Here you will find 8 sheets that contain tin, each with its minimum direct gap and effective hole mass. None of these values are measured. They come from PBE calculations run in CP2K.

```
crystal   minimum direct gap (eV)  hole mass (mₑ)
SnPb5O6                      2.46             6.1
Sn3Se5S                      1.17             0.4
Sn2SeS                       1.24             0.3
PtSnSe3S                     1.15             0.4
Ba5SnO6                      1.01             7.1
Sr5SnO6                      1.35             2.6
Ge5SnO6                      2.88             2.1
Cd5SnO6                      1.68             3.8
```

- The largest minimum direct gap here is that of Ge5SnO6, 2.88 eV, and the smallest is that of Ba5SnO6, 1.01 eV.
- Sorting by effective hole mass does not put the crystals in any recognisable order of minimum direct gap.
- On average, the minimum direct gap is 1.19 eV for the 3 crystals that contain sulfur, and 1.88 eV for the rest.